**Maximum atomic spin moments for a set of crystals that contain chromium**

Calculations with LDA, performed in the unnamed plane-wave code, yield the maximum atomic spin moments of the 15 crystals that contain chromium listed below. Unlike the other columns, the mean atomic mass is obtained from the formula and not from calculation.

```json
[
  {"crystal": "Cr2CuSe4 (spinel)", "mean atomic mass (u)": 69.06, "max. spin moment of an atom (μB)": 2.48},
  {"crystal": "LiCrO2 (C2/m)", "mean atomic mass (u)": 22.73, "max. spin moment of an atom (μB)": 2.09},
  {"crystal": "CrPdO2 (C2/m)", "mean atomic mass (u)": 47.60, "max. spin moment of an atom (μB)": 1.99},
  {"crystal": "Cr2Pd5Pt (I4/mmm)", "mean atomic mass (u)": 103.90, "max. spin moment of an atom (μB)": 2.51},
  {"crystal": "Cr2SeO (P-4m2)", "mean atomic mass (u)": 49.74, "max. spin moment of an atom (μB)": 2.14},
  {"crystal": "CrFe3Ge8 (C222)", "mean atomic mass (u)": 66.71, "max. spin moment of an atom (μB)": 1.15},
  {"crystal": "CrPdPt2 (P4/mmm)", "mean atomic mass (u)": 137.14, "max. spin moment of an atom (μB)": 2.52},
  {"crystal": "CrPd3 (Cu3Au type)", "mean atomic mass (u)": 92.81, "max. spin moment of an atom (μB)": 2.51},
  {"crystal": "Mn2CrGaN (Pmm2)", "mean atomic mass (u)": 49.12, "max. spin moment of an atom (μB)": 0.96},
  {"crystal": "CrN (rock salt)", "mean atomic mass (u)": 33.00, "max. spin moment of an atom (μB)": 1.10},
  {"crystal": "Mn2CrGaN (P4_2/mmc)", "mean atomic mass (u)": 49.12, "max. spin moment of an atom (μB)": 0.91},
  {"crystal": "Cr2S3 (R-3)", "mean atomic mass (u)": 40.03, "max. spin moment of an atom (μB)": 2.04},
  {"crystal": "Mn8Cr (I4/mmm)", "mean atomic mass (u)": 54.61, "max. spin moment of an atom (μB)": 0.48},
  {"crystal": "Cr2Te3 (R-3)", "mean atomic mass (u)": 97.36, "max. spin moment of an atom (μB)": 2.53},
  {"crystal": "TiCrC2 (P4/mmm)", "mean atomic mass (u)": 30.97, "max. spin moment of an atom (μB)": 0.00}
]
```

Crystals with a higher mean atomic mass tend to have a larger maximum atomic spin moment as well. A counterexample is provided by Mn8Cr and LiCrO2. The mean atomic mass is 54.61 u for Mn8Cr and 22.73 u for LiCrO2, so that of Mn8Cr is higher. The maximum atomic spin moment is 0.48 μB for Mn8Cr and 2.09 μB for LiCrO2, so that of Mn8Cr is smaller.

With respect to the maximum atomic spin moment, the extremes are Cr2Te3 at 2.53 μB and TiCrC2 at 0.00 μB. Of the crystals listed, 3 contain manganese. Their mean maximum atomic spin moment is 0.78 μB, while that of the others is 1.92 μB.